None of the numbers in this table were measured. They are the lattice parameter a and density of 8 crystals of space group Pmmm that contain selenium, computed with PBEsol in VASP 6.6.1.

| crystal | a (Å) | density (g/cm³) |
|---|---|---|
| Pb2TeSe | 4.424 | 8.332 |
| In4SeSO4 | 3.603 | 6.064 |
| Zr2SiGeSe8 | 3.689 | 5.225 |
| Sn3PbTeSe2S | 4.243 | 6.722 |
| Si3SnSe8 | 3.684 | 5.105 |
| Cd2Ge2Te3Se | 4.143 | 6.805 |
| Pb6Te3SeS2 | 4.373 | 8.139 |
| CdPb3Te3Se | 4.413 | 8.133 |

As a rule of thumb, the density follows the lattice parameter a here. A crystal whose lattice parameter a is larger mostly has a density that is higher. Compare Zr2SiGeSe8 and In4SeSO4: the lattice parameter a is larger for Zr2SiGeSe8 (3.689 Å, against 3.603 Å), while the density is lower (5.225 g/cm³, against 6.064 g/cm³). The largest lattice parameter a belongs to Pb2TeSe (4.424 Å), while In4SeSO4 has the smallest (3.603 Å).